A computational survey of minimum direct gap, electron affinity and ionisation energy in films with (110) faces

We report the minimum direct gap, electron affinity and ionisation energy of 9 films with (110) faces. All values were obtained from LDA calculations performed with SIESTA 5.4.2. Prior to these calculations, all structures had been relaxed using PBEsol.

| crystal | crystal structure | film | minimum direct gap (eV) | electron affinity (eV) | ionisation energy (eV) |
|---|---|---|---|---|---|
| HfTiSe4(110) | I4_1/amd | 12.5 Å | 0.75 | 5.3 | 6.06 |
| ZrHfO4(110) | I4_1/a | 5.4 Å | 2.82 | 2.7 | 5.52 |
| InP(110) | zinc blende | 16.7 Å | 1.03 | 4.2 | 5.20 |
| In2AsP(110) | I-42d | 8.4 Å | 1.13 | 4.0 | 5.15 |
| TlCuSe2(110) | I-42d | 4.1 Å | 0.33 | 4.7 | 5.07 |
| Pb2SeS(110) | P4/mmm | 6.0 Å | 1.29 | 3.4 | 4.65 |
| GaAlN2(110) | P4/mmm | 6.2 Å | 1.14 | 4.3 | 4.63 |
| ScInN2(110) | P4/mmm | 9.1 Å | 0.58 | 3.9 | 4.07 |
| RbAuO(110) | I4/mmm | 20.9 Å | 1.50 | 1.9 | 3.39 |

Of all entries, HfTiSe4(110) shows the largest electron affinity, 5.3 eV, whereas the electron affinity of RbAuO(110), 1.9 eV, is the smallest. A larger minimum direct gap is, for the most part, accompanied by a smaller electron affinity.

This tendency is not without exceptions. Although GaAlN2(110) has the larger minimum direct gap (1.14 eV against 0.58 eV for ScInN2(110)), its electron affinity of 4.3 eV is larger than that of ScInN2(110), 3.9 eV. The 3 crystals that contain selenium have a mean electron affinity of 4.5 eV, compared with 3.5 eV for the remaining entries.